# Table of iron-doped crystals with their distance to the site's neighbours and substitution energy

For 10 iron-doped crystals, the table gives distance to the site's neighbours and substitution energy. Everything in it was computed with rev-vdW-DF2 in VASP.

| crystal | crystal structure | defect | mean distance to neighbours (Å) | substitution energy (eV) |
|---|---|---|---|---|
| SnTeSe | – | Fe-doped, sheet, cell of 24 atoms | 2.51 | -0.11 |
| Pt4Se7S | Pm | Fe-doped, cell of 24 atoms | 2.38 | 0.24 |
| NiTeSe | P3m1 | Fe-doped, cell of 27 atoms | 2.45 | 0.32 |
| Pt3TeSe5 | P31m | Fe-doped, cell of 27 atoms | 2.43 | 0.34 |
| TaWTe4 | P-6m2 | Fe-doped, cell of 24 atoms | 2.65 | 0.66 |
| NbWS4 | P-6m2 | Fe-doped, cell of 24 atoms | 2.33 | 1.51 |
| NbMoSe4 | P-6m2 | Fe-doped, cell of 24 atoms | 2.47 | 2.08 |
| NbW2MoS8 | Pmm2 | Fe-doped, cell of 24 atoms | 2.34 | 2.54 |
| WMo3S8 | Imm2 | Fe-doped, cell of 24 atoms | 2.34 | 2.84 |
| ZrSe2 | CdI2 type | Fe-doped, cell of 27 atoms | 2.51 | 4.36 |

In this set, knowing the substitution energy doesn't tell you much about the distance to the site's neighbours. Split the table by whether the crystals contain sulfur: the 4 that do average 2.35 Å in distance to the site's neighbours, the others 2.50 Å.

Note on the defects: they are neutral, and the reference for added or removed atoms is the pure elements.